Calculated density of states near the Fermi level and Fermi velocity for crystals that contain palladium

The table below covers 9 crystals that contain palladium. The density of states near the Fermi level and Fermi velocity in it were calculated with HSE06, using VASP. Before these calculations, the crystal structures had already been relaxed with r2SCAN. The mean atomic mass is set by the formula alone, and the calculations don't enter into it.

```
crystal               DOS within 0.2 eV of the Fermi level (states/eV per atom)  mean atomic mass (u)  mean Fermi velocity (×10⁵ m/s)
In2Pd (antifluorite)                                                       0.32                112.02                            13.9
Pd3Sn (Fm-3m)                                                              0.32                109.49                            11.1
CuPd2Ge (Heusler)                                                          0.32                 87.25                            10.4
PdSi2 (fluorite)                                                           0.24                 54.20                             9.8
AlCuPd2 (Heusler)                                                          0.33                 75.84                             9.5
TaPd (P4/mmm)                                                              0.53                143.69                             7.6
PdTe (NiAs type)                                                           0.40                117.01                             7.3
InPd3 (Cu3Au type)                                                         0.42                108.52                             6.5
ZnPdO2 (R-3m)                                                              0.42                 50.95                             6.2
```

- The Fermi velocity spans from 6.2 ×10⁵ m/s for ZnPdO2 up to 13.9 ×10⁵ m/s for In2Pd.
- There's a tendency here in the other direction. Where the density of states near the Fermi level is higher, the Fermi velocity is usually lower.
- If you compare In2Pd with PdSi2, it goes against the trend. In2Pd has the higher density of states near the Fermi level (0.32 states/eV per atom against 0.24 states/eV per atom), and still its Fermi velocity (13.9 ×10⁵ m/s) is higher than that of PdSi2 (9.8 ×10⁵ m/s).